# Computed maximum gap near the Fermi level and maximum atomic spin moment for point defects in crystals that contain cadmium

Here we collect maximum gap near the Fermi level and maximum atomic spin moment of 10 point defects in crystals that contain cadmium, each value calculated with HSE03 using VASP. We take structures that were relaxed beforehand with PBEsol, not with the method of these calculations.

| crystal | crystal structure | defect | max. gap near the Fermi level (eV) | max. spin moment of an atom (μB) |
|---|---|---|---|---|
| Mg4ZnCdO6 | P-3m1 | Li-doped, cell of 48 atoms | 3.361 | 0.12 |
| MgCdCl4 | – | Cl vacancy (next to 1 Cd and 2 Mg), sheet, cell of 23 atoms | 3.203 | 0.26 |
| ZnCdW2O8 | P2 | 12.5% F | 2.867 | 0.81 |
| MgIn4CdO8 | F-43m | Mg-on-In antisite, cell of 28 atoms | 2.306 | 0.25 |
| Mg3ZnCd2Se6 | Cm | 5.56% P | 1.633 | 0.28 |
| Cd5SeS4 | Cm | Mn-doped, cell of 30 atoms | 1.633 | 4.41 |
| Cd3SeS2 | Cm | Cd vacancy (site 5 of 6), cell of 35 atoms | 1.616 | 0.20 |
| CdTe | wurtzite | 5.56% Mn, +1.6% biaxial strain in the (0001) plane | 1.373 | 4.43 |
| CdSnO3 | R32 | 16.7% N | 0.731 | 0.54 |
| Li4CdP2 | R-3m | P-on-Cd antisite, cell of 28 atoms | 0.439 | 0.16 |

The maximum gap near the Fermi level and the maximum atomic spin moment vary here without any clear connection. Mean maximum gap near the Fermi level: 2.626 eV for the 4 crystals that contain magnesium, 1.443 eV for all others.